This table covers 8 crystals of space group P-4m2 that contain phosphorus. For each, the effective hole mass, lattice parameter a and minimum direct gap were computed with r2SCAN. VASP 6.6.1 was used.

```
crystal	hole mass (mₑ)	a (Å)	minimum direct gap (eV)
NaIn3P2Te2	0.851	4.3120	0.9
AlBP2	0.320	3.4870	1.0
Ga3InP4	0.229	3.9263	1.8
Al2SbP	0.259	4.1130	0.9
GaIn5P6	0.184	4.1169	1.1
KIn3P2Te2	0.918	4.3281	0.8
Al3InAs2P2	0.293	4.0118	1.7
Al3InP4	0.342	3.9413	1.9
```

On the whole, the lattice parameter a is smaller in crystals whose minimum direct gap is larger. The trend is not without exceptions. One exception is Al3InAs2P2 compared with AlBP2: Al3InAs2P2 has the larger minimum direct gap of the two (1.7 eV against 1.0 eV), yet its lattice parameter a is larger (4.0118 Å against 3.4870 Å). The minimum direct gap ranges from 0.8 eV for KIn3P2Te2 to 1.9 eV for Al3InP4.